Calculations with rev-vdW-DF2, run in CP2K, provide the volume per atom, density and elastic constant C11 of the 10 crystals of space group P4/mmm in the table below.

```
crystal       volume per atom (Å³)  density (g/cm³)  C11 (GPa)
TiNbN2                       10.23              6.8        501
Ag3Au                        17.46             12.4        169
Ge2TeSe                      25.42              5.7        103
Cd2TeSe                      26.13              6.9         86
Sn2Pb2TeSe2S                 30.20              6.7         80
Pb2TeS                       32.25              7.4         78
Pb2TeSe                      33.33              7.7         74
K3BaSe2Cl                    39.60              2.7         49
K3BaSe2Br                    41.01              2.8         48
K3BaSe2I                     43.57              2.9         46
```

If we rank the crystals by volume per atom, we get the ranking by elastic constant C11 turned upside down, without exception.